So far, 10 crystals that contain gallium have been calculated with r2SCAN in the unnamed plane-wave code, and their formation energy, band gap, density and volume per atom are listed in the table.

| crystal | formation energy (eV/atom) | band gap (eV) | density (g/cm³) | volume per atom (Å³) |
|---|---|---|---|---|
| ScAl2Ga3As6 (P31m) | −0.5821 | 1.2 | 4.40 | 23.8 |
| YSc4GaN6 (C2) | −1.7359 | 0.9 | 5.01 | 11.7 |
| AlGa2InSbAs3 (Pm) | −0.3915 | 0.7 | 5.09 | 25.6 |
| GaCuTeSe (I2_12_12_1) | −0.4368 | 0.5 | 5.75 | 24.5 |
| Al2Ga4In2As5N3 (Pm) | −0.3153 | 0.0 | 5.39 | 18.8 |
| LaGaAu (P6_3/mmc) | −0.8519 | 0.0 | 9.44 | 23.8 |
| Li2GaPt (F-43m) | −0.6938 | 0.0 | 8.51 | 13.6 |
| Ga3In5Sb8 (I-4m2) | −0.2120 | 0.0 | 5.56 | 32.8 |
| GaPb3 (Fm-3m) | 0.1309 | 0.0 | 10.06 | 28.5 |
| Ti3GaC2 (P6_3/mmc) | −0.9719 | 0.0 | 5.26 | 12.5 |

The highest density in the table belongs to GaPb3, at 10.06 g/cm³, and the lowest to ScAl2Ga3As6, at 4.40 g/cm³. As a rule, a larger band gap goes along with a lower density in this table.

The trend does not hold for GaCuTeSe and Ti3GaC2. Although GaCuTeSe has the larger band gap (0.5 eV against 0.0 eV), its density is higher: 5.75 g/cm³ against 5.26 g/cm³. For the rest of the table the mean density is 7.08 g/cm³, whereas the 3 crystals that contain aluminium average 4.96 g/cm³.